# Calculated band gaps of crystals of four elements

Calculations with HSE06@PBE, performed in GPAW 26.7.0, provide the band gaps of the 17 crystals of four elements gathered in the following table. The structures used here had previously been relaxed with PBEsol. The mean atomic mass simply reflects the formula of each crystal and is not a calculated result.

\begin{tabular}{lrr}
\hline
crystal & mean atomic mass (u) & band gap (eV) \\
\hline
Ga4As2PN (I-42m) & 59.2 & 0.97 \\
Hg4Pb4SeS7 (Cm) & 120.9 & 1.69 \\
CsSr2AsI2 (P-6m2) & 106.1 & 1.27 \\
KLaZr2O6 (Amm2) & 45.6 & 5.20 \\
AlGa2In3N6 (Cm) & 49.6 & 1.75 \\
BaZrSn2O7 (Imma) & 52.5 & 3.93 \\
CaLiGaP2 (I-4m2) & 35.7 & 1.18 \\
Al2BAsN4 (Cm) & 24.5 & 1.63 \\
Ba3TaNbO8 (R3m) & 62.6 & 6.14 \\
Li16Ta2N8O (R-3) & 22.3 & 4.54 \\
KLiNb2O6 (R3) & 32.8 & 4.57 \\
Al2B2PN3 (P3m1) & 18.6 & 1.66 \\
Ca2NbBiO6 (Pmm2) & 47.8 & 2.58 \\
SrTaNO2 (Pmm2) & 62.9 & 2.10 \\
GaBSeO2 (Ima2) & 38.3 & 1.74 \\
WGe3Pb3O12 (R3) & 64.0 & 4.87 \\
AlGa5As4P2 (P1) & 61.4 & 1.85 \\
\hline
\end{tabular}

Within this table, the mean atomic mass and the band gap show no clear relation to each other. If we separate the 9 crystals that contain oxygen from the rest, their mean band gap is 3.96 eV, against 1.50 eV for the others.